The 9 nitrogen vacancies in the following table are characterised by their gap between filled and empty levels and maximum atomic spin moment, each value being the result of a calculation with HSE06 in VASP. It should be said that the structures were not relaxed in these calculations but had been relaxed beforehand with PBEsol.

| crystal | crystal structure | defect | gap between filled and empty levels (eV) | max. spin moment of an atom (μB) |
|---|---|---|---|---|
| AlN | rock salt | N vacancy, +0.8% biaxial strain in the (111) plane, cell of 31 atoms | 0.000 | 0.04 |
| LiH2N | I-4 | N vacancy, cell of 31 atoms | 1.293 | 0.07 |
| GaAl3N4 | P-43m | N vacancy, cell of 31 atoms | 0.224 | 0.20 |
| HfGe5N8 | I-4 | N vacancy (next to 2 Ge and 1 Hf), cell of 27 atoms | 0.734 | 0.15 |
| Al5InN6 | P3m1 | N vacancy (site 1 of 6), cell of 47 atoms | 0.000 | 0.06 |
| Si5GeN8 | Pm | N vacancy (site 2 of 8), cell of 27 atoms | 1.684 | 0.23 |
| Si3N4 | P31c | N vacancy (site 4 of 4), cell of 27 atoms | 0.000 | 0.12 |
| Al3InN4 | P3m1 | N vacancy (site 1 of 4), cell of 31 atoms | 0.143 | 0.05 |
| ScAl5N6 | Cm | N vacancy (site 2 of 6), cell of 35 atoms | 1.178 | 0.18 |

Among the 5 crystals that contain aluminium, the gap between filled and empty levels is 0.309 eV on average, while the remaining crystals give a mean of 0.928 eV. The gap between filled and empty levels and the maximum atomic spin moment tend to go together: where the gap between filled and empty levels is larger, the maximum atomic spin moment is mostly larger as well. Compare the N vacancy in LiH2N and the N vacancy in GaAl3N4. Although the gap between filled and empty levels of the N vacancy in LiH2N is larger (1.293 eV against 0.224 eV), its maximum atomic spin moment (0.07 μB) is smaller than the 0.20 μB of the N vacancy in GaAl3N4.